Listed below are the maximum atomic spin moment and gap between filled and empty levels of 9 point defects in crystals that contain tin. All values were calculated at the HSE06 level, with the unnamed code used throughout. The calculations were based on structures relaxed in advance with PBE.

| crystal | crystal structure | defect | max. spin moment of an atom (μB) | gap between filled and empty levels (eV) |
|---|---|---|---|---|
| ZnCdGeSnO6 | R3 | Al-doped, cell of 40 atoms | 0.111 | 0.000 |
| HfZn2SnO6 | R3 | Hf vacancy, cell of 39 atoms | 0.641 | 0.000 |
| Si3SnO8 | Immm | Si vacancy (4-fold site), cell of 35 atoms | 0.446 | 0.000 |
| TiMn2SnO6 | R3 | Bi-doped, cell of 40 atoms | 4.210 | 0.318 |
| SnSiO4 | P-42_1m | Si vacancy, cell of 23 atoms | 0.626 | 0.370 |
| Si2GeSnO8 | Cmmm | Si vacancy, cell of 23 atoms | 0.682 | 0.450 |
| SnO2 | P3_121 | 11.1% Ga | 0.317 | 0.589 |
| GeSnO4 | P2_1/c | Ge vacancy, cell of 35 atoms | 0.698 | 0.982 |
| CdSnF6 | R-3 | Bi-doped, +3% biaxial strain in the (0001) plane, cell of 32 atoms | 0.149 | 1.405 |

Within this table, the maximum atomic spin moment shows no recognisable trend with the gap between filled and empty levels.